Calculations with PW91, run in GPAW 26.7.0, supplied the volume per atom and lattice parameter c of the 6 crystals of space group I-4 collected in the table below. The mean atomic mass shown alongside follows from the formula alone and is not a calculated result. It is typical for PW91 to give slightly larger volumes than measured, and the densities are correspondingly a little too low.

```
crystal	mean atomic mass (u)	volume per atom (Å³)	c (Å)
SiGeO4	27.5	15.9	7.5134
SnSiO4	35.1	18.5	7.8247
TiSiO4	23.3	21.0	7.9631
ZnHgSiS4	60.3	23.4	9.8283
ZnHgSiSe4	87.1	26.9	10.4512
ZnHgSiTe4	114.9	33.2	11.3986
```

Every crystal occupies the same place whether the list is ordered by volume per atom or by lattice parameter c. Going down the group for one element while the rest stays fixed pushes the volume per atom upwards without interruption: ZnHgSiS4 23.4 Å³, ZnHgSiSe4 26.9 Å³, ZnHgSiTe4 33.2 Å³. At one end of the range stands ZnHgSiTe4, whose volume per atom of 33.2 Å³ is the largest here. At the other end is SiGeO4, with 15.9 Å³. A mean volume per atom of 18.5 Å³ for the 3 crystals that contain oxygen stands against 27.8 Å³ for all the others.